## Table of elastic constant C13, Young's modulus and volume per atom for crystals of two elements

This log entry collects the elastic constant C13, Young's modulus and volume per atom of 9 crystals of two elements, calculated at the PBEsol level in the unnamed code.

| crystal | C13 (GPa) | Young's modulus (GPa) | volume per atom (Å³) |
|---|---|---|---|
| NaIn2 (P6/mmm) | 23.1 | 29.68 | 25.4 |
| Al2Au (CdI2 type) | 86.1 | 117.85 | 16.7 |
| Ag3Pt (I4/mmm) | 139.9 | 119.38 | 16.1 |
| ScTi5 (P-62m) | 69.3 | 126.30 | 17.6 |
| In2O3 (R-3) | 73.5 | 155.74 | 13.5 |
| V8Au (I4/mmm) | 151.6 | 188.51 | 13.4 |
| TiC (P6_3/mmc) | 90.9 | 213.85 | 11.8 |
| Re3W (P4/mmm) | 319.7 | 343.99 | 14.9 |
| CrSi2 (P6_222) | 111.8 | 397.26 | 11.6 |

As a rule, though with exceptions, the Young's modulus is lower in crystals whose volume per atom is larger. Not every pair follows the tendency. The volume per atom of Re3W is larger than that of V8Au (14.9 Å³ versus 13.4 Å³), while its Young's modulus of 343.99 GPa is higher than the 188.51 GPa of V8Au. With almost equal volume per atom, 11.8 Å³ for TiC and 11.6 Å³ for CrSi2, the two still end up far apart in Young's modulus, at 213.85 GPa and 397.26 GPa.